This table holds calculated values for 12 crystals that contain tin. It gives their Debye temperature and volume per atom. PBEsol in GPAW 26.7.0 was used.

```json
[
  {"crystal": "SnSiO3", "structure": "cubic perovskite", "elastic Debye temperature (K)": 688.0, "volume per atom (Å³)": 9.96},
  {"crystal": "Hf2GeSnO8", "structure": "Cmm2", "elastic Debye temperature (K)": 528.2, "volume per atom (Å³)": 11.66},
  {"crystal": "FeRu2Sn", "structure": "Heusler", "elastic Debye temperature (K)": 408.3, "volume per atom (Å³)": 14.53},
  {"crystal": "Si4GeSnC2", "structure": "I-4", "elastic Debye temperature (K)": 570.1, "volume per atom (Å³)": 15.83},
  {"crystal": "SnO", "structure": "rock salt", "elastic Debye temperature (K)": 242.1, "volume per atom (Å³)": 15.91},
  {"crystal": "GeSnS2", "structure": "Pm", "elastic Debye temperature (K)": 273.0, "volume per atom (Å³)": 21.16},
  {"crystal": "SiSn", "structure": "rock salt", "elastic Debye temperature (K)": 247.4, "volume per atom (Å³)": 21.66},
  {"crystal": "Si5Sn", "structure": "I-4m2", "elastic Debye temperature (K)": 463.6, "volume per atom (Å³)": 22.17},
  {"crystal": "Si2Ge3Sn", "structure": "P3m1", "elastic Debye temperature (K)": 353.0, "volume per atom (Å³)": 23.66},
  {"crystal": "SiGeSn2Se4S4", "structure": "C2", "elastic Debye temperature (K)": 176.5, "volume per atom (Å³)": 26.72},
  {"crystal": "CdSnAs2", "structure": "P-4m2", "elastic Debye temperature (K)": 215.8, "volume per atom (Å³)": 27.84},
  {"crystal": "Ag2SnTe3", "structure": "Cmc2_1", "elastic Debye temperature (K)": 153.5, "volume per atom (Å³)": 32.23}
]
```

Crystals with a larger volume per atom mostly have a lower Debye temperature. Si5Sn is an exception. Its volume per atom is larger than that of SnO (22.17 Å³ against 15.91 Å³). But its Debye temperature is higher: 463.6 K against 242.1 K. Si2Ge3Sn and SiSn are another exception. Si2Ge3Sn has the larger volume per atom (23.66 Å³ against 21.66 Å³), but its Debye temperature is higher: 353.0 K against 247.4 K. The mean Debye temperature is 486.1 K for the crystals that contain oxygen. There are 3 of them. The mean for all other crystals is 317.9 K.

The results say nothing about whether each crystal can be made. Some of them exist only on paper.